### Calculated maximum shift of a host atom and defect formation energy for a set of hydrogen interstitials in crystals that contain carbon

For each of 11 hydrogen interstitials in crystals that contain carbon, we calculated the maximum shift of a host atom and defect formation energy with PBEsol, using VASP 6.6.1.

```
crystal	crystal structure	defect	max. shift of a host atom (Å)	defect formation energy (eV)
Si4SnC5	R3m	H interstitial, cell of 41 atoms	0.27	1.740
TiNbCN	R3m	H interstitial, cell of 29 atoms	0.15	1.549
Zr2CS	P6_3/mmc	H interstitial, cell of 33 atoms	0.18	0.964
SiSnC2	P3m1	H interstitial, cell of 33 atoms	0.20	1.999
Si9SnC2	Cm	H interstitial, cell of 37 atoms	0.91	0.114
Cr2GeC	P6_3/mmc	H interstitial, cell of 33 atoms	0.12	0.979
VAlC2	R3m	H interstitial, cell of 29 atoms	0.17	0.145
SiC	NiAs type	H interstitial, cell of 49 atoms	0.19	1.404
C	I4_1/amd	H interstitial, −1% biaxial strain in the (001) plane, cell of 33 atoms	0.36	5.384
TaC	rock salt	H interstitial, cell of 33 atoms	0.14	1.903
Si5SnC6	P3m1	H interstitial, cell of 49 atoms	0.18	1.903
```

Knowing the defect formation energy of a crystal in this set tells us little about its maximum shift of a host atom. The H interstitial in C has the highest defect formation energy in the set, at 5.384 eV, while the lowest defect formation energy belongs to the H interstitial in Si9SnC2, at 0.114 eV. The defects are neutral, and their energies are for atoms exchanged with the pure elements.